For 11 crystals that contain ruthenium, the table lists formation energy and mean nearest-neighbour distance. These are calculated values, obtained with PBEsol in the unnamed plane-wave code.

| crystal | structure | formation energy (eV/atom) | mean nearest-neighbour distance (Å) |
|---|---|---|---|
| Cu3Ru | Cu3Au type | 0.302 | 2.5690 |
| AgRh2Ru | P3m1 | 0.209 | 2.6347 |
| AgPt2Ru | P3m1 | 0.173 | 2.6942 |
| Ir3RuSn4 | R3 | −0.083 | 2.7060 |
| VRu | CsCl type | −0.219 | 2.5726 |
| Cr3RuCN3 | P3m1 | −0.314 | 1.9850 |
| PdRuGe2 | P2_1 | −0.379 | 2.4964 |
| Ni3RuSi8 | Cmmm | −0.453 | 2.3437 |
| NiIr2RuSi8 | Pmmm | −0.486 | 2.3830 |
| Ta4CrRu3N4 | I4mm | −0.712 | 2.0926 |
| Sr2ScRuO6 | Fm-3m | −2.558 | 2.1145 |

The table suggests that the formation energy tends to be higher in crystals whose mean nearest-neighbour distance is larger, at least as a rule. Ir3RuSn4 has a larger mean nearest-neighbour distance than Cu3Ru (2.7060 Å against 2.5690 Å), but its formation energy, −0.083 eV/atom, is lower than that of Cu3Ru, 0.302 eV/atom. There's a further case with NiIr2RuSi8 and Cr3RuCN3. Of the two, NiIr2RuSi8 has the larger mean nearest-neighbour distance, 2.3830 Å compared with 1.9850 Å, but its formation energy of −0.486 eV/atom is lower than the −0.314 eV/atom of Cr3RuCN3. The mean nearest-neighbour distance hardly differs between Ta4CrRu3N4 (2.0926 Å) and Sr2ScRuO6 (2.1145 Å), whereas the formation energy does: −0.712 eV/atom for Ta4CrRu3N4, −2.558 eV/atom for Sr2ScRuO6.